**The volume per atom and density of crystals of two elements**

Listed below are 12 crystals of two elements together with their volume per atom and density, as calculated with PBE+D3 using GPAW. The mean atomic mass follows from the chemical formula, so it does not depend on the calculations.

```
crystal  structure  volume per atom (Å³)  density (g/cm³)  mean atomic mass (u)
Li2H     CdI2 type                 10.86            0.759                  4.96
LiC           Immm                 11.50            1.369                  9.48
MgF2          R-3m                 11.44            3.014                 20.77
MgCl2         R-3m                 22.64            2.328                 31.74
CeO2      fluorite                 13.44            7.088                 57.37
MgBr2         R-3m                 27.11            3.760                 61.37
CuSe        P4/nmm                 18.21            6.499                 71.26
BaSi          Cmcm                 30.74            4.468                 82.71
BaS      NiAs type                 32.92            4.272                 84.70
MgI2          R-3m                 34.86            4.416                 92.70
Sb2Se3        R-3m                 27.09            5.889                 96.09
InSe         P-6m2                 29.80            5.399                 96.90
```

For most pairs of crystals, the one with the larger volume per atom also has the higher mean atomic mass. BaSi and Sb2Se3 run against this tendency. BaSi has the larger volume per atom of the two (30.74 Å³ and 27.09 Å³), while its mean atomic mass is lower (82.71 u and 96.09 u). Among these crystals, MgI2 has the largest volume per atom, at 34.86 Å³, and Li2H the smallest, at 10.86 Å³.